I calculated mean nearest-neighbour distance, work function and density of states near the Fermi level for 12 films that contain magnesium with PBEsol, using GPAW. The results are collected in the table below.

| crystal | crystal structure | film | mean nearest-neighbour distance (Å) | work function (eV) | DOS within 0.2 eV of the Fermi level (states/eV per atom) |
|---|---|---|---|---|---|
| Sr2Mg(10-10) | – | 11 Å, Mg at the surface | 3.67 | 2.9 | 1.29 |
| Mg2Zr9Cd(111) | – | 8 Å, Mg at the surface | 3.03 | 4.1 | 1.63 |
| Li5Mg(10-10) | P-62m | 9.1 Å | 2.99 | 3.0 | 0.55 |
| BaMgGe(100) | P4/nmm | 9.3 Å | 2.93 | 2.6 | 0.29 |
| MgAu(110) | CsCl type | 20.8 Å | 2.81 | 4.2 | 0.30 |
| Mg4Ge3Sn2(111) | – | 11 Å, Sn at the surface | 2.79 | 4.0 | 0.20 |
| Li2Mg3Au(10-10) | P-3m1 | 16.1 Å | 2.77 | 3.2 | 0.39 |
| MgPd3(111) | Cu3Au type | 9.0 Å | 2.74 | 4.6 | 0.92 |
| MgCuBi(110) | half-Heusler | 11.2 Å | 2.68 | 4.1 | 0.21 |
| MgScGe2(010) | Amm2 | 4.0 Å | 2.63 | 4.2 | 0.78 |
| CaMgSi4(11-20) | – | 8 Å, Mg at the surface | 2.62 | 4.7 | 0.30 |
| Mg3Mn3Ir2(0001) | – | 8 Å, Mg at the surface | 2.44 | 4.2 | 1.02 |

I find the largest work function for CaMgSi4(11-20) (4.7 eV) and the smallest for BaMgGe(100) (2.6 eV). As a rule, the work function is smaller where the mean nearest-neighbour distance is larger, though not in every case. An exception is Mg2Zr9Cd(111): its mean nearest-neighbour distance (3.03 Å) is larger than that of Li2Mg3Au(10-10) (2.77 Å), yet its work function (4.1 eV) is larger than that of Li2Mg3Au(10-10) (3.2 eV). I also find the tendency broken by MgAu(110) and MgCuBi(110). The mean nearest-neighbour distance of MgAu(110) is larger, 2.81 Å compared with 2.68 Å, but its work function of 4.2 eV is larger than the 4.1 eV of MgCuBi(110).